**A table of crystals of space group P6/mmm with their density, maximum zone-centre phonon frequency without LO shift and minimum optical phonon frequency**

The following table holds 9 crystals of space group P6/mmm. For each of them the density, maximum zone-centre phonon frequency without LO shift and minimum optical phonon frequency were calculated with LDA, and the program used was the unnamed code.

```
crystal   density (g/cm³)  max. phonon at Γ, no LO shift (cm⁻¹)  min. optical phonon at Γ (cm⁻¹)
ThCu2               11.03                                 202.7                              130
Mn3Ge2Sn             7.99                                 327.8                              101
ThNi2               11.30                                 249.8                               92
Mn3Ge2Pb             9.39                                 322.8                               80
ThCd2               10.71                                 153.1                               70
ThAu2               16.15                                 150.2                               68
BaAu5               14.95                                 177.0                               52
SrAu5               14.79                                 192.5                               44
WSi2                 9.84                                 388.6                             −129
```

The density and the maximum zone-centre phonon frequency without LO shift tend to move in opposite directions: crystals with a higher density usually have a lower maximum zone-centre phonon frequency without LO shift. One exception: ThNi2 has a higher density than ThCd2 (11.30 g/cm³ against 10.71 g/cm³), while its maximum zone-centre phonon frequency without LO shift is higher (249.8 cm⁻¹ against 153.1 cm⁻¹). LDA usually gives volumes slightly smaller than measured, and so densities slightly too high. When you read the phonon frequencies below, look first for negative numbers. By convention these denote imaginary frequencies, which show that the structure in this form is not stable.